We calculated the density of states at the Fermi level and Fermi velocity of 6 crystals of three elements. The method was AM05, and the program was VASP 6.6.1. The crystal structures were relaxed beforehand with PBE.

```
crystal	DOS at the Fermi level (states/eV per atom)	mean Fermi velocity (×10⁵ m/s)
ScNbC2 (R-3m)	0.16	5.440
HfWN2 (P-3m1)	0.18	4.210
HfMoN2 (P-3m1)	0.24	3.936
HfTiN2 (P-3m1)	0.42	4.064
HfVN2 (P-3m1)	0.62	2.803
HfRuN2 (P-3m1)	0.77	2.091
```

ScNbC2 has the highest Fermi velocity in the table, 5.440 ×10⁵ m/s. HfRuN2 has the lowest, 2.091 ×10⁵ m/s. The table shows a trend. When the Fermi velocity is higher, the density of states at the Fermi level is mostly lower. HfMoN2 and HfTiN2 are a counterexample. With 4.064 ×10⁵ m/s against 3.936 ×10⁵ m/s, HfTiN2 has the higher Fermi velocity. But its density of states at the Fermi level is higher: 0.42 states/eV per atom, against 0.24 states/eV per atom for HfMoN2.